We calculate the minimum optical phonon frequency, elastic constant C44, Young's modulus and formation energy of 14 crystals of space group R3m. We use PBEsol and run the calculations in VASP 6.6.1. The table below shows the results.

```
crystal,min. optical phonon at Γ (cm⁻¹),C44 (GPa),Young's modulus (GPa),formation energy (eV/atom)
AgBiPI,57,9.30,35,-0.09
Al3GaInSb5,28,24.12,69,-0.09
Ga2In3Sb2As3,25,23.14,66,-0.14
In5As3P2,32,24.98,74,-0.19
Ga2PN,95,54.14,146,-0.24
B5As2P3,106,134.66,336,-0.25
Al4InAs3P2,41,33.43,98,-0.40
Li3SbTe3S,26,5.51,9,-0.51
Zn2HgS3,34,21.55,68,-0.57
Be3CdSe3S,82,32.39,92,-0.71
BaPH,138,26.46,49,-0.78
LuScNi2Sb2,107,73.09,173,-0.92
TiNb3CN3,119,208.59,438,-1.27
Zn3CdO4,40,17.67,77,-1.33
```

Ga2In3Sb2As3 shows the lowest minimum optical phonon frequency, 25 cm⁻¹. BaPH shows the highest, 138 cm⁻¹. Crystals with a higher minimum optical phonon frequency mostly have a higher elastic constant C44 as well. An exception is AgBiPI against Al3GaInSb5. Its minimum optical phonon frequency is higher (57 cm⁻¹ against 28 cm⁻¹), yet its elastic constant C44 is lower (9.30 GPa against 24.12 GPa). BaPH and Ga2PN give one more counterexample. Here BaPH has the higher minimum optical phonon frequency: 138 cm⁻¹ versus 95 cm⁻¹. But the elastic constant C44 of BaPH is 26.46 GPa, and that value is lower than the 54.14 GPa of Ga2PN. Group the crystals. Those that contain indium (4 of them) average 32 cm⁻¹ in minimum optical phonon frequency. The remaining ones average 80 cm⁻¹.